Computed bulk modulus, shear modulus and density of crystals that contain gallium

Listed below are 16 crystals that contain gallium. For each, the bulk modulus, shear modulus and density were calculated with PET-MAD-S 1.6, using UPET. Some crystals in this list exist only on paper. The calculations do not show whether they can be made.

| crystal | bulk modulus (GPa) | shear modulus (GPa) | density (g/cm³) |
|---|---|---|---|
| Sc5GaN6 (C2/m) | 204.70 | 150.6 | 4.76 |
| YSc2AlGaN5 (Cm) | 185.01 | 103.5 | 5.14 |
| GaBP2 (Pmc2_1) | 114.86 | 85.7 | 3.80 |
| Ga6As5N (P31m) | 75.84 | 47.1 | 5.46 |
| Ga5As2P3 (R3m) | 71.74 | 45.7 | 4.63 |
| Ga8Sb2As3P3 (Pm) | 63.87 | 41.2 | 5.00 |
| AlGa5As6 (R3) | 65.61 | 40.1 | 5.00 |
| Al2Ga3Sb2As3 (Imm2) | 58.82 | 35.8 | 4.82 |
| Ga2CuSbS2 (I-4m2) | 64.99 | 32.3 | 4.90 |
| Ga4Sb3N (P-43m) | 62.78 | 30.7 | 5.81 |
| Al3Ga3Bi2Sb3As (Cm) | 49.67 | 29.3 | 5.49 |
| AlGaAu (half-Heusler) | 98.17 | 27.6 | 8.81 |
| Sc2AlGaS6 (Cm) | 44.15 | 25.1 | 3.09 |
| GaCuTeSe (P3m1) | 54.33 | 24.2 | 5.72 |
| GaBi (zinc blende) | 42.95 | 24.0 | 7.21 |
| GaIn5Sb3As3 (Pm) | 49.52 | 23.6 | 5.58 |

- Among these crystals, the shear modulus is highest for Sc5GaN6 (150.6 GPa). It is lowest for GaIn5Sb3As3 (23.6 GPa).
- As a rule, a higher bulk modulus comes with a higher shear modulus. The trend is clear but not strict.
- AlGaAu and Ga8Sb2As3P3 go against this tendency. AlGaAu has the higher bulk modulus of the two (98.17 GPa against 63.87 GPa). Yet its shear modulus is lower (27.6 GPa against 41.2 GPa).
- A mean shear modulus of 93.1 GPa holds for the 3 crystals that contain scandium. The remaining crystals give a mean of 37.5 GPa.